Computed maximum zone-centre phonon frequency without LO shift, volume per atom and density of selected crystals of space group P4mm

The following table gives calculated maximum zone-centre phonon frequency without LO shift, volume per atom and density for 11 crystals of space group P4mm. The calculations used PET-MAD-S 1.6 and were carried out with UPET 0.3.1.

| crystal | max. phonon at Γ, no LO shift (cm⁻¹) | volume per atom (Å³) | density (g/cm³) |
|---|---|---|---|
| ZnSn2Pb3Te6 | 146.75 | 32.6 | 7.17 |
| Na2Au2TeSe | 162.54 | 23.6 | 7.57 |
| ZnSn2Pb3Se6 | 207.98 | 27.6 | 7.02 |
| LaYGa4Pt4 | 240.00 | 19.0 | 11.28 |
| La2SbClF2 | 284.86 | 22.2 | 5.89 |
| Zn3Pb3Se4S2 | 336.04 | 24.5 | 6.77 |
| ZnSn2Pb3S6 | 338.03 | 25.1 | 6.17 |
| Mg3Pb3Se4S2 | 352.83 | 24.7 | 6.01 |
| SrTiO3 | 535.12 | 11.9 | 5.10 |
| Zr3Nb3C2N4 | 606.78 | 11.7 | 7.45 |
| Ba2ZrTiO6 | 740.81 | 13.9 | 6.07 |

Within the table, the maximum zone-centre phonon frequency without LO shift is highest for Ba2ZrTiO6, at 740.81 cm⁻¹, and lowest for ZnSn2Pb3Te6, at 146.75 cm⁻¹. Crystals with a higher maximum zone-centre phonon frequency without LO shift tend to have a smaller volume per atom, although the relation is not strict. One case that departs from this is Mg3Pb3Se4S2, whose maximum zone-centre phonon frequency without LO shift of 352.83 cm⁻¹ exceeds the 240.00 cm⁻¹ of LaYGa4Pt4, while its volume per atom of 24.7 Å³ is larger than the 19.0 Å³ of LaYGa4Pt4. A second departure from the tendency appears in the comparison of ZnSn2Pb3S6 with Na2Au2TeSe. Here ZnSn2Pb3S6 has the higher maximum zone-centre phonon frequency without LO shift (338.03 cm⁻¹ versus 162.54 cm⁻¹), whereas its volume per atom, 25.1 Å³, is larger than the 23.6 Å³ computed for Na2Au2TeSe. Along the series ZnSn2Pb3S6 338.03 cm⁻¹, ZnSn2Pb3Se6 207.98 cm⁻¹, ZnSn2Pb3Te6 146.75 cm⁻¹, in which one element is replaced by the next one down its group, the maximum zone-centre phonon frequency without LO shift decreases at each step. The 3 crystals that contain tin have a mean maximum zone-centre phonon frequency without LO shift of 230.92 cm⁻¹, compared with 407.37 cm⁻¹ for the others.